## Computed density of states near the Fermi level, Fermi velocity, volume per atom and density for a set of elemental crystals

The table below lists the density of states near the Fermi level, Fermi velocity, volume per atom and density of 9 elemental crystals. All values were calculated with rev-vdW-DF2 in CP2K.

```
crystal,structure,DOS within 0.2 eV of the Fermi level (states/eV per atom),mean Fermi velocity (×10⁵ m/s),volume per atom (Å³),density (g/cm³)
Hf,hcp,0.77,3.88,22.42,13.2
Al,hcp,0.43,14.82,16.75,2.7
Pb,diamond,0.30,7.79,43.02,8.0
Sb,hcp,0.72,10.38,28.66,7.1
Y,fcc,1.51,3.59,31.64,4.7
Lu,hcp,1.66,3.00,27.64,10.5
Pt,I4/mmm,1.14,6.46,15.64,20.7
Si,I4_1/amd,0.35,12.49,15.49,3.0
Ag,P6_3/mmc,0.28,13.75,17.52,10.2
```

Across most of the table, the crystals with a higher density of states near the Fermi level are the ones with a lower Fermi velocity. This does not hold for Al and Pb. Although Al has the higher density of states near the Fermi level of the two (0.43 states/eV per atom against 0.30 states/eV per atom), its Fermi velocity is higher, at 14.82 ×10⁵ m/s against 7.79 ×10⁵ m/s.